## Table of degree of spin polarisation near the Fermi level and maximum zone-centre phonon frequency without LO shift for crystals of two elements

The table lists the degree of spin polarisation near the Fermi level and maximum zone-centre phonon frequency without LO shift of 8 crystals of two elements, calculated with r2SCAN in VASP 6.6.1.

```
crystal    structure  degree of spin polarisation (%)  max. phonon at Γ, no LO shift (cm⁻¹)
MnO         wurtzite                              100                                   447
Co3Pt     Cu3Au type                               74                                   223
YCo2     cubic Laves                               71                                   245
FeSb          P6/mmm                               41                                   222
GdAg       CsCl type                               25                                   106
MnAu2         I4/mmm                               13                                   177
VC           WC type                                9                                   512
CrAl3     Cu3Au type                                1                                   363
```

The degree of spin polarisation near the Fermi level ranges from 1 % for CrAl3 to 100 % for MnO. In this table, the degree of spin polarisation near the Fermi level does not follow the maximum zone-centre phonon frequency without LO shift in any clear way.